For 10 arsenic vacancies, the outward shift of the neighbours and maximum shift of a host atom given below were obtained from PBEsol calculations carried out in the unnamed plane-wave code.

| crystal | crystal structure | defect | mean outward shift of neighbours (Å) | max. shift of a host atom (Å) |
|---|---|---|---|---|
| GaInBiAs | R3m | As vacancy, cell of 27 atoms | -0.6 | 1.62 |
| Ga2In4As3P3 | Cm | As vacancy (next to 3 Ga and 1 In), cell of 35 atoms | -0.2 | 0.99 |
| GaAs | Cmc2_1 | As vacancy, +1% biaxial strain in the (10-10) plane, cell of 31 atoms | -0.2 | 0.78 |
| Ga3In3SbAs5 | P3m1 | As vacancy (site 2 of 5), cell of 47 atoms | -0.3 | 0.64 |
| AlGa2InAs4 | P-4m2 | As vacancy (next to 2 Ga and 2 In), cell of 63 atoms | -0.2 | 0.57 |
| In3Sb2As | Imm2 | As vacancy, +2.25% biaxial strain in the (001) plane, cell of 29 atoms | -0.2 | 0.49 |
| BeSnAs2 | I-42d | As vacancy, cell of 31 atoms | 0.5 | 0.46 |
| CdSnAs2 | P-4m2 | As vacancy, cell of 31 atoms | -0.1 | 0.43 |
| Cu6Hg3As4S12 | R3 | As vacancy (site 2 of 2), cell of 24 atoms | -0.1 | 0.24 |
| FeAsS | P2_1/c | As vacancy, cell of 35 atoms | 0.0 | 0.11 |

The outward shift of the neighbours ranges from -0.6 Å for the As vacancy in GaInBiAs to 0.5 Å for the As vacancy in BeSnAs2. Maximum shift of a host atom and outward shift of the neighbours are negatively correlated in this set: crystals whose maximum shift of a host atom is larger mostly have a smaller outward shift of the neighbours. The trend does not hold for the As vacancy in Ga2In4As3P3 and the As vacancy in Ga3In3SbAs5. Although the maximum shift of a host atom of the As vacancy in Ga2In4As3P3, 0.99 Å, is larger than that of the As vacancy in Ga3In3SbAs5, 0.64 Å, the outward shift of the neighbours of the As vacancy in Ga2In4As3P3 (-0.2 Å) is larger than that of the As vacancy in Ga3In3SbAs5 (-0.3 Å). Separating the 5 crystals that contain indium from the others gives mean outward shifts of the neighbours of -0.3 Å and 0.0 Å, respectively.